Density of states near the Fermi level, substitution energy and distance to the site's neighbours of arsenic-doped crystals

Here we look at 19 arsenic-doped crystals. For each of them the table gives the density of states near the Fermi level, substitution energy and distance to the site's neighbours, calculated with r2SCAN in the unnamed plane-wave code.

```
crystal	crystal structure	defect	DOS within 0.4 eV of the Fermi level (states/eV per atom)	substitution energy (eV)	mean distance to neighbours (Å)
W2MoSi6	C2/m	As-doped, cell of 45 atoms	0.113	1.19	2.648
ScInTe2	R3m	As-doped, cell of 28 atoms	0.130	0.77	2.747
Co2Ni2Si7Ge	Fmm2	As-doped, cell of 24 atoms	0.189	0.98	2.344
Sc3GeN2	P6_3/mmc	As-doped, cell of 36 atoms	0.203	3.30	2.507
Y4TaN5	I4	As-doped, cell of 40 atoms	0.233	3.27	2.611
NiPdGe	P4/nmm	As-doped, cell of 24 atoms	0.308	0.40	2.512
Ti3SiC2	P6_3/mmc	As-doped, cell of 48 atoms	0.312	-0.36	2.697
ZrTiSi2Ge2	C2	As-doped, cell of 36 atoms	0.313	-0.45	2.989
Ti2Si3Ge	P2	As-doped, cell of 36 atoms	0.321	-0.38	2.713
TiSiGe	F222	As-doped, cell of 36 atoms	0.328	-0.17	2.759
YSi3	I4/mmm	As-doped, cell of 32 atoms	0.342	-0.06	2.696
HfTiNbN3	Imm2	As-doped, cell of 30 atoms	0.361	4.86	2.463
Th3YP8	Pm	As-doped, cell of 24 atoms	0.368	0.03	2.978
ZrTi3Si4	Cmc2_1	As-doped, cell of 32 atoms	0.371	0.29	2.631
TaNbMo4P6	Cm	As-doped, cell of 24 atoms	0.425	0.86	2.545
HfNi2Si2	I4/mmm	As-doped, cell of 45 atoms	0.491	0.61	2.313
Y5Si3	P6_3/mcm	As-doped, cell of 32 atoms	0.574	-1.43	3.227
Nb5Si3	P6_3/mcm	As-doped, cell of 32 atoms	0.579	-0.05	2.828
Ru	hcp	As-doped, cell of 36 atoms	0.816	0.79	2.710
```

If we compare the distance to the site's neighbours with the substitution energy, we see a general tendency for a larger distance to the site's neighbours to come with a lower substitution energy. An exception is As-doped Y4TaN5. Its distance to the site's neighbours (2.611 Å) is larger than that of As-doped HfNi2Si2 (2.313 Å), while its substitution energy (3.27 eV) is higher than that of As-doped HfNi2Si2 (0.61 eV). The 3 crystals that contain nickel have a mean distance to the site's neighbours of 2.390 Å, while the others average 2.734 Å. These energies describe neutral defects, where any added or removed atoms are exchanged with the pure elements.